For 16 crystals that contain selenium, the formation energy and maximum zone-centre phonon frequency without LO shift were calculated with PBEsol. The program used was VASP. The table below shows the results.

| crystal | formation energy (eV/atom) | max. phonon at Γ, no LO shift (cm⁻¹) |
|---|---|---|
| B2SeC (I-42d) | 0.04 | 980 |
| BeCd2HgSe4 (Pmm2) | -0.48 | 472 |
| BaLi4Se2I2 (P4/mmm) | -1.38 | 383 |
| GaCuSeS (Cc) | -0.53 | 335 |
| Al2CuSe4 (spinel) | -0.63 | 307 |
| MgZn2CdSe4 (Pm) | -0.76 | 296 |
| Bi2SeCl2O (P-4m2) | -0.67 | 249 |
| GaIn3Se4 (I-42m) | -0.44 | 248 |
| VPbSe3 (cubic perovskite) | -0.28 | 239 |
| Sn2SeS (P3m1) | -0.39 | 221 |
| In3AgAs2Se2 (P-4m2) | -0.28 | 220 |
| PtSnSe4 (P2/m) | -0.20 | 212 |
| TlCuSe2 (I-42d) | -0.21 | 203 |
| ZnHg2Se3 (I-4m2) | -0.34 | 199 |
| SrAg4Se2I2 (P4/mmm) | -0.55 | 198 |
| K2Ag2TeSe (P4mm) | -0.61 | 142 |

Of all crystals in the table, B2SeC has the highest formation energy and BaLi4Se2I2 the lowest. The formation energy does not follow the maximum zone-centre phonon frequency without LO shift in any clear way for these crystals.